# Calculated effective hole masses of crystals that contain phosphorus

Below are calculated values of the effective hole masses for 10 crystals that contain phosphorus. The method is TASK, and the program is GPAW. All structures had first been relaxed with r2SCAN. The column with the mean atomic mass is not a computed result. It is derived from the formula.

```
crystal       structure  mean atomic mass (u)  hole mass (mₑ)
BP          zinc blende                 20.89             0.2
Al4GaP4N           Imm2                 31.56             0.4
Ag6AsPSe8            Pm                 86.56             1.3
GaP            wurtzite                 50.35             0.3
InP            wurtzite                 72.90             0.3
Ba3P4              Fdd2                 76.56             0.8
BP             wurtzite                 20.89             0.3
TaRuP      half-Heusler                104.33             0.6
CaSiP2            I-42d                 32.53             0.5
Cs2Mg2SbP          P4mm                 77.86             0.8
```

The table shows a link between the two properties. A larger effective hole mass mostly comes with a higher mean atomic mass. Al4GaP4N does not fit the pattern when set beside GaP. Its effective hole mass is larger (0.4 mₑ against 0.3 mₑ). Its mean atomic mass is lower (31.56 u against 50.35 u). Of all crystals in the table, Ag6AsPSe8 has the largest effective hole mass, at 1.3 mₑ. The smallest effective hole mass belongs to BP (zinc blende), at 0.2 mₑ.

Whether each crystal can be made is not settled by such calculations. Some of them exist only on paper.